Surface energy and mean nearest-neighbour distance in films that contain titanium

For 20 films that contain titanium I computed the surface energy and mean nearest-neighbour distance using PET-OMAD-S as implemented in UPET. The values are collected below.

| crystal | crystal structure | film | surface energy (J/m²) | mean nearest-neighbour distance (Å) |
|---|---|---|---|---|
| Ti2AlGa(110) | Pmmm | 4.6 Å | 1.79 | 2.693 |
| TiRe(010) | Cmmm | 9.1 Å | 2.58 | 2.606 |
| ZrTiSi2(100) | Pmn2_1 | 5.6 Å | 2.02 | 2.494 |
| TiGeO4(100) | Cmmm | 6.5 Å | 0.48 | 1.825 |
| Hf2TiN3(100) | C2/m | 13.2 Å | 1.57 | 2.153 |
| TiCoMo(010) | Ima2 | 8.8 Å | 2.69 | 2.425 |
| SrTiO3(100) | I4/mcm | 8.2 Å | 1.11 | 1.991 |
| Zr2TiN3(001) | I4/mmm | 20.3 Å | 1.17 | 2.162 |
| TiGe2(001) | Fddd | 4.4 Å | 1.49 | 2.556 |
| TiB(001) | Pnma | 9.1 Å | 3.10 | 2.015 |
| TiAl(11-20) | WC type | 5.8 Å | 1.65 | 2.659 |
| TiV4Si3(101) | I4/mcm | 6.3 Å | 2.31 | 2.452 |
| TiPtGe(110) | half-Heusler | 10.6 Å | 2.01 | 2.514 |
| TiB2(11-20) | P6/mmm | 6.0 Å | 4.06 | 1.908 |
| TiNb4AlC2(11-20) | P-6m2 | 7.7 Å | 2.65 | 2.272 |
| TiRh2W(110) | P4/mmm | 5.9 Å | 2.58 | 2.579 |
| TiPdGe(10-10) | P-62m | 18.9 Å | 1.72 | 2.535 |
| TiOs(110) | CsCl type | 10.8 Å | 2.91 | 2.603 |
| TiC(110) | zinc blende | 5.0 Å | 1.97 | 1.980 |
| Ti2NCl(11-20) | P-6m2 | 4.5 Å | 1.29 | 2.116 |

In this set the surface energy does not follow the mean nearest-neighbour distance in any clear way. Of all entries, TiB2(11-20) comes out with the highest surface energy (4.06 J/m²), while TiGeO4(100) has the lowest (0.48 J/m²). The 3 crystals that contain nitrogen have a mean surface energy of 1.34 J/m², the others one of 2.18 J/m².